The volume per atom and density of crystals of space group Imm2 from calculations

In this section we compare 12 crystals of space group Imm2. With PBE+D3(BJ) in VASP 6.6.1, we calculate their volume per atom and density, which the table lists.

| crystal | volume per atom (Å³) | density (g/cm³) |
|---|---|---|
| InAgBi | 24.4 | 9.806 |
| Ta3WSe8 | 21.0 | 8.945 |
| ReMo3Se8 | 19.6 | 7.807 |
| W3SnS8 | 18.7 | 6.856 |
| GaIn2As3 | 26.6 | 5.458 |
| NbSbI4Cl4 | 31.8 | 4.509 |
| InB3N4 | 11.4 | 3.698 |
| InB7N8 | 10.1 | 3.106 |
| B4AsPN2 | 12.7 | 2.904 |
| B7SbP8 | 16.4 | 2.822 |
| GaB7PN7 | 10.5 | 2.722 |
| B4PN3 | 10.4 | 2.322 |

The density ranges from 2.322 g/cm³ for B4PN3 up to 9.806 g/cm³ for InAgBi. The density and the volume per atom mostly rise together: a higher density usually comes with a larger volume per atom. Ta3WSe8 does not follow this trend. Its density is higher than that of NbSbI4Cl4 (8.945 g/cm³ against 4.509 g/cm³), but its volume per atom is smaller (21.0 Å³ against 31.8 Å³). We find a further exception in ReMo3Se8 and GaIn2As3. Although ReMo3Se8 has the higher density (7.807 g/cm³ for ReMo3Se8, 5.458 g/cm³ for GaIn2As3), its volume per atom of 19.6 Å³ is smaller than the 26.6 Å³ of GaIn2As3. To get the density, I divide the mean atomic mass in u by the volume per atom in Å³ and multiply the result by 1.6605, which gives g/cm³.